# Maximum gap near the Fermi level and outward shift of the neighbours of zinc vacancies

The table lists the maximum gap near the Fermi level and outward shift of the neighbours of 10 zinc vacancies, calculated with r2SCAN in VASP 6.6.1.

| crystal | crystal structure | defect | max. gap near the Fermi level (eV) | mean outward shift of neighbours (Å) |
|---|---|---|---|---|
| ZnSiO3 | R32 | Zn vacancy, cell of 39 atoms | 3.9 | 0.07 |
| LaZnSbO | P4/nmm | Zn vacancy, cell of 31 atoms | 0.4 | -0.11 |
| Mg3ZnO4 | Cmmm | Zn vacancy, cell of 31 atoms | 4.3 | 0.11 |
| ZnCd3Te4 | Amm2 | Zn vacancy, cell of 31 atoms | 1.4 | -0.08 |
| Zn3Te2Se | P3m1 | Zn vacancy (site 4 of 6), cell of 35 atoms | 1.0 | -0.18 |
| MgZn2O3 | R3 | Zn vacancy (site 2 of 2), cell of 23 atoms | 2.2 | 0.23 |
| ZnHgSe2 | R3m | Zn vacancy, cell of 27 atoms | 0.6 | -0.06 |
| Zn6TeSe3S2 | Pm | Zn vacancy (site 1 of 6), cell of 23 atoms | 1.6 | -0.10 |
| ZnHgSeS | R3m | Zn vacancy, cell of 27 atoms | 0.7 | 0.04 |
| Zn4Te2SeS | P3m1 | Zn vacancy (next to 3 S and 1 Te), cell of 31 atoms | 1.7 | -0.02 |

As a rule, where the outward shift of the neighbours is larger, the maximum gap near the Fermi level is larger too. The Zn vacancy in ZnHgSeS and the Zn vacancy in Zn6TeSe3S2 run against this: the Zn vacancy in ZnHgSeS has the larger outward shift of the neighbours (0.04 Å against -0.10 Å), yet its maximum gap near the Fermi level is smaller (0.7 eV against 1.6 eV).

The outward shift of the neighbours is largest for the Zn vacancy in MgZn2O3 and smallest for the Zn vacancy in Zn3Te2Se, at 0.23 Å and -0.18 Å. The mean outward shift of the neighbours is -0.10 Å among the 4 crystals that contain tellurium and 0.05 Å among the rest.